Electron affinity and minimum direct gap for films that contain germanium

Listed here are 11 films that contain germanium with their electron affinity and minimum direct gap. All values were calculated with LDA in SIESTA. All calculations use structures relaxed beforehand with PBEsol.

| crystal | crystal structure | film | electron affinity (eV) | minimum direct gap (eV) |
|---|---|---|---|---|
| HfGeO4(001) | I4_1/a | 5.2 Å | 4.3 | 3.6 |
| Si2GeSn(11-20) | P3m1 | 4.1 Å, H-capped | 2.8 | 3.0 |
| SiGeO4(010) | P2_1/c | 6.5 Å | 5.8 | 2.9 |
| TiGeO4(001) | I4_1/a | 10.2 Å | 4.9 | 2.7 |
| GeO2(100) | rutile | 8.9 Å | 6.5 | 2.0 |
| SiGe3(100) | P-4m2 | 5.9 Å, H-capped | 3.2 | 1.5 |
| Al2Ga2GeO8(001) | C2/m | 22.9 Å | 5.6 | 1.4 |
| Ge3Sn(11-20) | R3m | 8.3 Å, H-capped | 3.7 | 0.9 |
| Ge3N4(0001) | – | 8 Å, N at the surface | 5.4 | 0.7 |
| GeSe(11-20) | R3m | 21.5 Å | 4.4 | 0.5 |
| GeSnTe2(110) | P4/mmm | 6.1 Å | 3.8 | 0.5 |

No clear connection between electron affinity and minimum direct gap appears in these data. Averaged over the 3 crystals that contain tin, the electron affinity is 3.4 eV, compared with 5.0 eV for the rest. At 6.5 eV, the electron affinity of GeO2(100) is the largest in the table, while Si2GeSn(11-20) has the smallest, 2.8 eV.